The table covers 13 crystals of two elements. Its columns give the elastic constant C44, elastic constant C13 and bulk modulus. Every value comes from a calculation with LDA in CP2K 2026.2.

| crystal | structure | C44 (GPa) | C13 (GPa) | bulk modulus (GPa) |
|---|---|---|---|---|
| BN | wurtzite | 347.7 | 57 | 393.9 |
| SiC | P-6m2 | 113.0 | 32 | 207.1 |
| AlN | wurtzite | 119.3 | 103 | 203.4 |
| InN | wurtzite | 49.4 | 95 | 144.4 |
| BN | R3m | 6.1 | 0 | 139.9 |
| Ge3C | P-4m2 | 93.3 | 73 | 115.2 |
| ZrTe | WC type | 117.3 | 92 | 110.3 |
| RbC8 | P6/mmm | 5.1 | 11 | 107.5 |
| GaSb | wurtzite | 27.3 | 23 | 55.7 |
| BSb | P-6m2 | 5.8 | 2 | 51.0 |
| TiSe2 | CdI2 type | 20.4 | 19 | 46.6 |
| PbO | P4/nmm | 5.6 | 16 | 43.3 |
| GaTe | P-6m2 | 10.5 | 12 | 27.6 |

Where the elastic constant C44 is higher, the bulk modulus is mostly higher too. Check GaTe and RbC8 for yourself. GaTe has the higher elastic constant C44 (10.5 GPa, against 5.1 GPa for RbC8), yet its bulk modulus (27.6 GPa) is lower than that of RbC8 (107.5 GPa). The crystals that contain nitrogen number 4. They have a mean bulk modulus of 220.4 GPa. For the rest it is 84.9 GPa. In bulk modulus, BN (wurtzite) leads the table with 393.9 GPa. GaTe comes last with 27.6 GPa.